Crystals of space group I4/mmm: refractive index at 589 nm and volume per atom

Listed here are 10 crystals of space group I4/mmm with their refractive index at 589 nm and volume per atom, calculated at the PBEsol level using GPAW. I obtained the mean atomic mass from the formula, not from the calculations.

```
crystal    refractive index at 589 nm  volume per atom (Å³)  mean atomic mass (u)
VPt8                            2.432                  14.7                 179.1
PdPb3O4                         3.773                  15.7                  99.0
BaPdPb2O4                       3.593                  16.5                  90.3
VAg8                            1.520                  16.6                 101.5
Ba3PdO4                         2.705                  17.9                  72.8
Lu5YAl2N2                       4.368                  19.5                 104.6
MgSn2SeS2                       4.729                  22.8                  67.5
Ge3Te2Se                        3.281                  24.3                  92.0
In                              1.152                  25.3                 114.8
Pb3Te2Se                        5.345                  31.6                 159.3
```

The refractive index at 589 nm is highest for Pb3Te2Se and lowest for In, with values of 5.345 and 1.152. The refractive index at 589 nm does not follow the volume per atom in any evident way here. Of the crystals in the table, 3 contain selenium. Their mean refractive index at 589 nm is 4.452, compared with 2.792 for the remaining ones.